The following table gives calculated density, minimum optical phonon frequency and maximum zone-centre phonon frequency without LO shift for 9 crystals that contain antimony. The calculations used PET-OMAD-S+D3(BJ) and were carried out in UPET.

```json
[
  {"crystal": "GaInSb2", "structure": "R3m", "density (g/cm³)": 5.848, "min. optical phonon at Γ (cm⁻¹)": 32.24, "max. phonon at Γ, no LO shift (cm⁻¹)": 212},
  {"crystal": "SnPbSb2", "structure": "R3m", "density (g/cm³)": 6.261, "min. optical phonon at Γ (cm⁻¹)": 16.61, "max. phonon at Γ, no LO shift (cm⁻¹)": 193},
  {"crystal": "Zn2SiGeSb4", "structure": "I-4", "density (g/cm³)": 5.611, "min. optical phonon at Γ (cm⁻¹)": 50.74, "max. phonon at Γ, no LO shift (cm⁻¹)": 343},
  {"crystal": "Al4SbAs3", "structure": "P-43m", "density (g/cm³)": 3.987, "min. optical phonon at Γ (cm⁻¹)": 70.72, "max. phonon at Γ, no LO shift (cm⁻¹)": 386},
  {"crystal": "Ga2InSb3", "structure": "I-4m2", "density (g/cm³)": 5.835, "min. optical phonon at Γ (cm⁻¹)": 38.90, "max. phonon at Γ, no LO shift (cm⁻¹)": 216},
  {"crystal": "Al4SbAsP2", "structure": "Cm", "density (g/cm³)": 3.405, "min. optical phonon at Γ (cm⁻¹)": 57.27, "max. phonon at Γ, no LO shift (cm⁻¹)": 428},
  {"crystal": "GaB2Sb2As", "structure": "Imm2", "density (g/cm³)": 6.078, "min. optical phonon at Γ (cm⁻¹)": 86.57, "max. phonon at Γ, no LO shift (cm⁻¹)": 632},
  {"crystal": "Ga5SbAs2P2", "structure": "Cm", "density (g/cm³)": 5.174, "min. optical phonon at Γ (cm⁻¹)": 53.63, "max. phonon at Γ, no LO shift (cm⁻¹)": 363},
  {"crystal": "AlGa3SbAs3", "structure": "Amm2", "density (g/cm³)": 5.172, "min. optical phonon at Γ (cm⁻¹)": 45.07, "max. phonon at Γ, no LO shift (cm⁻¹)": 341}
]
```

The table shows a positive tendency between maximum zone-centre phonon frequency without LO shift and minimum optical phonon frequency. A higher maximum zone-centre phonon frequency without LO shift mostly comes with a higher minimum optical phonon frequency. When Al4SbAsP2 and Al4SbAs3 are compared, the tendency is reversed: Al4SbAsP2 has the higher maximum zone-centre phonon frequency without LO shift, 428 cm⁻¹ against 386 cm⁻¹, yet its minimum optical phonon frequency is lower, 57.27 cm⁻¹ against 70.72 cm⁻¹. The mean maximum zone-centre phonon frequency without LO shift is 430 cm⁻¹ among the 5 crystals that contain arsenic and 241 cm⁻¹ among those that do not. The maximum zone-centre phonon frequency without LO shift spans a range from 193 cm⁻¹ for SnPbSb2 up to 632 cm⁻¹ for GaB2Sb2As.